# Films that contain lithium: minimum direct gap and surface energy

The following table contains calculated values: the minimum direct gap and surface energy of 10 films that contain lithium, obtained with PBEsol in GPAW 26.7.0.

```
crystal            crystal structure    film  minimum direct gap (eV)  surface energy (J/m²)
CaLiGaAs2(11-20)                P3m1   4.2 Å                      1.4                    0.6
LiMgN(001)                      Pnma   7.5 Å                      0.5                    2.1
LiI(110)                   rock salt   6.3 Å                      3.3                    0.3
LiCuBrCl(11-20)                 P3m1   3.9 Å                      2.5                    0.1
LiCl(001)                  rock salt  10.1 Å                      5.9                    0.2
NaLi5P2(11-20)                  P3m1  10.8 Å                      1.1                    0.7
Na2Li2TeSe(11-20)                R3m  11.8 Å                      2.2                    0.3
KLiZnS2(100)                   I-4m2   7.8 Å                      2.6                    0.5
LiSbBr2F2(100)                Pmn2_1   3.9 Å                      3.1                    0.2
LiInS2(11-20)                    R3m   5.6 Å                      2.3                    0.5
```

Of the crystals listed, LiCl(001) has the largest minimum direct gap, 5.9 eV, and LiMgN(001) the smallest, 0.5 eV. In general, a larger minimum direct gap goes together with a lower surface energy. An exception is LiI(110). Its minimum direct gap of 3.3 eV exceeds the 2.5 eV of LiCuBrCl(11-20), but its surface energy, 0.3 J/m², is higher than that of LiCuBrCl(11-20), 0.1 J/m². Another case that does not follow the tendency concerns KLiZnS2(100) and Na2Li2TeSe(11-20). KLiZnS2(100) has the larger minimum direct gap of the two (2.6 eV compared with 2.2 eV), whereas its surface energy is higher, at 0.5 J/m² compared with 0.3 J/m² for Na2Li2TeSe(11-20).